Crystals of space group Pmn2_1 and their density and mean nearest-neighbour distance

The table below gives the density and mean nearest-neighbour distance of 13 crystals of space group Pmn2_1. All values come from SevenNet-l3i5 calculations carried out in SevenNet.

| crystal | density (g/cm³) | mean nearest-neighbour distance (Å) |
|---|---|---|
| MnCu2GeS4 | 4.125 | 2.295 |
| ZnNiB | 6.847 | 2.094 |
| Nb2MnCrP2 | 7.292 | 2.410 |
| ZnCdO2 | 6.006 | 2.052 |
| FeSbAs | 7.910 | 2.444 |
| Ni2SiGe | 7.038 | 2.328 |
| Pt2SiGe | 12.574 | 2.508 |
| CoSbS | 6.838 | 2.348 |
| TiWO5 | 5.441 | 1.840 |
| InNi2Bi | 10.327 | 2.643 |
| NbMoCN | 8.294 | 2.171 |
| Pd2SiGe | 8.169 | 2.508 |
| NiRuGe2 | 8.741 | 2.428 |

InNi2Bi shows the largest mean nearest-neighbour distance in the table (2.643 Å), while TiWO5 shows the smallest (1.840 Å). A higher density tends to go with a larger mean nearest-neighbour distance in this table. One exception concerns NbMoCN and Nb2MnCrP2: NbMoCN has the higher density, 8.294 g/cm³ compared with 7.292 g/cm³, but its mean nearest-neighbour distance, 2.171 Å, is smaller than the 2.410 Å of Nb2MnCrP2.

Whether every crystal considered here can be made lies beyond what such calculations show. A few exist only on paper.